### Table: band gaps of crystals of space group I4/mmm that contain oxygen

The following table covers 16 crystals of space group I4/mmm that contain oxygen. It shows their calculated band gaps, obtained with LDA in Quantum ESPRESSO. These results rest on structures relaxed with PBEsol, which is another method than the one used here. Unlike the other columns, the mean atomic mass was not computed. It is simply read off from the formula.

| crystal | mean atomic mass (u) | band gap (eV) |
|---|---|---|
| Sr3Mn2Br2O5 | 51 | 0.0 |
| Pb4Sb2O | 155 | 0.0 |
| P2TeO2 | 44 | 0.0 |
| Sr3Ru2Br2O5 | 59 | 0.0 |
| Zr2Ni3Pb2O8 | 60 | 0.0 |
| Sr4Sb2O | 87 | 0.9 |
| K2SrNb2O7 | 39 | 1.5 |
| Zr2N2O | 45 | 1.5 |
| Ta2O5 | 63 | 1.6 |
| Li3SbO4 | 26 | 1.8 |
| Hf2N2O | 80 | 1.8 |
| K2SrTa2O7 | 53 | 2.0 |
| SrLi2Ta2O7 | 48 | 2.1 |
| Li2Ta2PbO7 | 58 | 2.2 |
| SrO2 | 40 | 2.7 |
| Sr3Hf2O7 | 61 | 3.6 |

We find no clear trend connecting band gap and mean atomic mass for these crystals.

The band gaps here come from LDA, and such band gaps are usually smaller than measured ones.